For 9 crystals of space group I4/mmm, the volume per atom and density were calculated with BLYP+D3(BJ) using the unnamed code, and the results are collected in the following table. The mean atomic mass given in the table is not a calculated result but follows directly from the chemical formula.

```
crystal  mean atomic mass (u)  volume per atom (Å³)  density (g/cm³)
Cs                      132.9                104.75              2.1
Rb                       85.5                 79.74              1.8
BaO2                     56.4                 16.81              5.6
In                      114.8                 26.98              7.1
HfH3                     45.4                  6.82             11.0
Cu                       63.5                 11.18              9.4
Sn                      118.7                 27.64              7.1
WSi2                     80.0                 13.22             10.0
Sb                      121.8                 27.35              7.4
```

The two ends of the range in volume per atom are marked by Cs, with 104.75 Å³, and by HfH3, with 6.82 Å³. The volume per atom and the density broadly move in opposite directions. Where the volume per atom is larger, the density is usually lower.

Comparing Sb with BaO2 shows a departure from the tendency: Sb has the larger volume per atom (27.35 Å³ versus 16.81 Å³) but the higher density (7.4 g/cm³ versus 5.6 g/cm³). The higher density of Sb compared with BaO2 comes from its heavier atoms, with a mean atomic mass of 121.8 u against 56.4 u. This outweighs the larger volume per atom of Sb, since density is mean atomic mass divided by volume per atom.